# Young's modulus, Poisson's ratio and minimum optical phonon frequency of crystals that contain silicon

For 10 crystals that contain silicon, the table gives Young's modulus, Poisson's ratio and minimum optical phonon frequency as calculated with PBEsol in VASP 6.6.1.

```
crystal   structure  Young's modulus (GPa)  Poisson's ratio  min. optical phonon at Γ (cm⁻¹)
Si3Ge3N8       R-3m                  499.7             0.19                            218.9
Si2PbN4        Imma                  355.3             0.23                             42.8
Si7Sn          Pmm2                  133.2             0.24                             74.7
Si7Sn          Amm2                  130.4             0.24                             56.1
LaRh2Si2     I4/mmm                  215.2             0.25                            125.5
TlSiP           R3m                   87.3             0.27                             29.6
Si3Sb4        P-43m                   61.3             0.29                             50.7
NiPtSiGe       P4mm                  158.6             0.35                             88.5
TaNbSi         P3m1                  109.1             0.39                            138.8
Pt2Si         P-62m                  126.5             0.41                             47.0
```

As a rule, a higher Young's modulus goes with a lower Poisson's ratio in this table. Compare Pt2Si with Si3Sb4: Pt2Si has the higher Young's modulus, 126.5 GPa against 61.3 GPa, and still its Poisson's ratio (0.41) is higher than that of Si3Sb4 (0.29). In NiPtSiGe versus Si7Sn (Amm2) the tendency breaks down too. Although NiPtSiGe has the higher Young's modulus, at 158.6 GPa against 130.4 GPa, the Poisson's ratio of NiPtSiGe (0.35) is higher than that of Si7Sn (Amm2) (0.24). With 499.7 GPa, Si3Ge3N8 has the highest Young's modulus in the table, while Si3Sb4 has the lowest, 61.3 GPa.